**Table of effective electron mass, mean nearest-neighbour distance and minimum direct gap for crystals of four elements**

This table summarises the effective electron mass, mean nearest-neighbour distance and minimum direct gap of 10 crystals of four elements. Each value comes from a PBE+D3(BJ) calculation run in ABINIT.

| crystal | structure | electron mass (mₑ) | mean nearest-neighbour distance (Å) | minimum direct gap (eV) |
|---|---|---|---|---|
| BiSbTeSe2 | R3m | 0.119 | 2.91 | 0.348 |
| Ga4TeSe2S | R3m | 0.121 | 2.47 | 0.368 |
| AlGaSbP | Pmm2 | 0.155 | 2.46 | 0.421 |
| BiSbTe2S | R3m | 0.250 | 2.97 | 0.539 |
| InSbTeSe2 | R3m | 0.193 | 2.82 | 1.000 |
| Al4Te2SeS | Cm | 0.341 | 2.46 | 1.162 |
| Al4TeSe2S | P3m1 | 0.679 | 2.47 | 1.234 |
| MgAl2SiO6 | P-3m1 | 0.470 | 1.80 | 1.463 |
| AlB3PN3 | Pmm2 | 0.487 | 1.55 | 1.507 |
| Bi2IBrO2 | P4mm | 0.383 | 2.66 | 1.997 |

The effective electron mass and the minimum direct gap broadly move together: crystals with a larger effective electron mass mostly show a larger minimum direct gap. The tendency does not hold for Al4TeSe2S and Bi2IBrO2. The effective electron mass is 0.679 mₑ for Al4TeSe2S and 0.383 mₑ for Bi2IBrO2, while the minimum direct gap is 1.234 eV and 1.997 eV respectively, so the minimum direct gap of Al4TeSe2S is smaller.